Mean nearest-neighbour distance and density of crystals that contain cobalt, calculated values

This brief covers 8 crystals that contain cobalt. Their mean nearest-neighbour distance and density, as listed in the table, were calculated with PBE in VASP.

```
crystal              mean nearest-neighbour distance (Å)  density (g/cm³)
MgCdCo2O4 (Pm)                                      2.00             5.03
Co3RuSi8 (Cmmm)                                     2.32             5.19
Ti2CoNiSi2 (Pmn2_1)                                 2.39             5.69
ScCo6AsP3 (P-6m2)                                   2.29             7.19
Fe3CoN (R3m)                                        1.79             7.38
Fe7Co3NiPd3 (P4mm)                                  2.54             8.97
NbCo2Ru (P4/mmm)                                    2.63            10.01
Ta8Co3Ni (P422)                                     2.56            14.93
```

Of all entries, the density is highest for Ta8Co3Ni, at 14.93 g/cm³, and lowest for MgCdCo2O4, at 5.03 g/cm³. Mean nearest-neighbour distance and density broadly go together in this set, with a larger mean nearest-neighbour distance usually matched by a higher density. The tendency does not hold for Co3RuSi8 compared with Fe3CoN. Although the mean nearest-neighbour distance of Co3RuSi8 is larger, 2.32 Å as opposed to 1.79 Å, its density of 5.19 g/cm³ is lower than the 7.38 g/cm³ of Fe3CoN. For the 3 crystals that contain nickel, the density averages 9.86 g/cm³. The remaining crystals average 6.96 g/cm³. Volumes calculated with PBE tend to be somewhat larger than measured values, so the resulting densities are slightly low.